Here we collect calculated values of the formation energy and maximum zone-centre phonon frequency without LO shift for 9 crystals that contain silicon. Every value comes from PET-OMat-S calculations run in UPET.

```
crystal       structure  formation energy (eV/atom)  max. phonon at Γ, no LO shift (cm⁻¹)
Ta2WSi3            Cmcm                        0.14                                   436
Ta3SiGe5             C2                       −0.26                                   343
ZrTaMo2Si4         Pmm2                       −0.23                                   389
Co3SiGe            Cmcm                       −0.21                                   380
Ti3Ni3SiGe2       P-62m                       −0.69                                   365
HfTi2MoSi4         Pmm2                       −0.40                                   387
TiTaV2Si4          Pmm2                       −0.35                                   425
Co5Ru3Si2Ge2       Pmm2                       −0.14                                   418
HfSiSe           P4/nmm                       −0.99                                   329
```

The maximum zone-centre phonon frequency without LO shift ranges from 329 cm⁻¹ for HfSiSe up to 436 cm⁻¹ for Ta2WSi3. As a general trend, a crystal with a higher formation energy tends to have a higher maximum zone-centre phonon frequency without LO shift too.

Compare Co3SiGe with TiTaV2Si4. The formation energy is −0.21 eV/atom for Co3SiGe and −0.35 eV/atom for TiTaV2Si4, so Co3SiGe has the higher formation energy, but its maximum zone-centre phonon frequency without LO shift is lower: 380 cm⁻¹ against 425 cm⁻¹. Compare also Ta3SiGe5 with HfTi2MoSi4. Of the two, Ta3SiGe5 has the higher formation energy, −0.26 eV/atom as opposed to −0.40 eV/atom, and yet the lower maximum zone-centre phonon frequency without LO shift, 343 cm⁻¹ as opposed to 387 cm⁻¹.